# Calculated surface energy and mean nearest-neighbour distance of films with (100) faces

Calculations with PET-OMat-S in UPET 0.3.1 give the surface energy and mean nearest-neighbour distance of the 16 films with (100) faces collected in the table.

| crystal | crystal structure | film | surface energy (J/m²) | mean nearest-neighbour distance (Å) |
|---|---|---|---|---|
| Si2CN4(100) | Aea2 | 11.1 Å | 1.21 | 1.49 |
| GaAlN2(100) | P-4m2 | 4.7 Å | 2.06 | 1.86 |
| TiNbO4(100) | Cmmm | 9.9 Å | 0.78 | 1.94 |
| ZrO2(100) | Pca2_1 | 7.9 Å | 1.07 | 2.01 |
| Ga2AsN(100) | Pmn2_1 | 3.6 Å | 0.36 | 2.01 |
| YFe2B2(100) | I4/mmm | 7.2 Å | 2.32 | 2.08 |
| Ni2SiGe(100) | Pmn2_1 | 10.1 Å | 1.52 | 2.30 |
| CoNiSi4(100) | P4/nmm | 7.6 Å | 1.46 | 2.31 |
| Al3AsP2(100) | I-4m2 | 9.9 Å | 0.82 | 2.38 |
| Al3As2P(100) | I-4m2 | 5.9 Å | 0.80 | 2.41 |
| TaAs(100) | I4_1md | 3.5 Å | 1.66 | 2.56 |
| NbW(100) | Cmmm | 9.6 Å | 3.06 | 2.72 |
| BiSbSe3(100) | Pnma | 17.4 Å | 0.03 | 2.73 |
| MgSn2Pb2Se5(100) | Imm2 | 8.3 Å | 0.26 | 2.73 |
| TiAg(100) | P4/nmm | 7.2 Å | 1.52 | 2.78 |
| Sn(100) | I4_1/amd | 8.9 Å | 0.36 | 3.13 |

In this table, surface energy and mean nearest-neighbour distance show no clear relation to each other. The surface energy ranges from 0.03 J/m² for BiSbSe3(100) to 3.06 J/m² for NbW(100).